## Volume per atom and density of elemental crystals

Below are 15 elemental crystals. For each one the table gives the volume per atom and density, as calculated with r2SCAN in the unnamed code.

```
crystal	volume per atom (Å³)	density (g/cm³)
Hg (R-3m)	26.3	12.7
Rh (I4_1/amd)	15.2	11.2
Hg (fcc)	27.1	12.3
Rh (P6_3/mmc)	13.8	12.4
Ni (P6/mmm)	10.7	9.1
Co (Pm-3m)	12.6	7.8
Rh (Pm-3m)	15.9	10.8
H (fcc)	2.9	0.6
Cd (P-1)	22.6	8.3
Mo (hcp)	15.9	10.0
Ag (Pm-3m)	20.0	9.0
Co (diamond)	16.0	6.1
Cs (Pm-3m)	126.9	1.7
P (bcc)	14.3	3.6
K (I4/mmm)	75.6	0.9
```

The table spans volume per atom values from 2.9 Å³ for H up to 126.9 Å³ for Cs. Knowing the density of a crystal in this set tells you little about its volume per atom. To get density, divide the mean atomic mass (in u) by the volume per atom (in Å³), then multiply by 1.6605 for g/cm³.